Here are 15 films that contain oxygen, each with its surface energy and mean nearest-neighbour distance as calculated with MACE-MPA-0 in MACE 0.3.16.

| crystal | crystal structure | film | surface energy (J/m²) | mean nearest-neighbour distance (Å) |
|---|---|---|---|---|
| YClO(100) | P4/nmm | 5.8 Å | 0.768 | 2.351 |
| SrCeO3(11-20) | P3m1 | 5.8 Å | 0.842 | 2.226 |
| Ba2YNbO6(110) | Fm-3m | 11.9 Å | 1.210 | 2.183 |
| Sr2ZrHfO6(100) | I4/m | 11.5 Å | 1.087 | 2.142 |
| MgZnO2(110) | P4/mmm | 8.6 Å | 0.683 | 2.139 |
| Ag2PdO2(010) | Immm | 11.4 Å | 0.690 | 2.136 |
| LaGaO3(11-20) | R-3c | 11.2 Å | 0.959 | 2.045 |
| Sc2O3(100) | C2/m | 5.6 Å | 0.892 | 2.036 |
| YTaO4(100) | P2_1 | 5.1 Å | 0.857 | 1.999 |
| TaNb3O8(010) | Cmmm | 10.5 Å | 0.950 | 1.980 |
| IrO2(100) | rutile | 11.3 Å | 1.751 | 1.972 |
| Ge2PNO(010) | Cc | 12.4 Å | 0.705 | 1.908 |
| Hf3SiO8(010) | Cmmm | 9.9 Å | 0.791 | 1.888 |
| HgAs2O6(11-20) | P-31m | 9.9 Å | 0.397 | 1.865 |
| GeSnO4(100) | Pmn2_1 | 4.6 Å | 1.462 | 1.828 |

IrO2(100) has the highest surface energy in the table, at 1.751 J/m². HgAs2O6(11-20) has the lowest surface energy, at 0.397 J/m². The mean nearest-neighbour distance and the surface energy show no clear relation in this table. Compare TaNb3O8(010) and IrO2(100). Their mean nearest-neighbour distance is nearly equal, 1.980 Å and 1.972 Å, while their surface energy clearly differs, 0.950 J/m² and 1.751 J/m².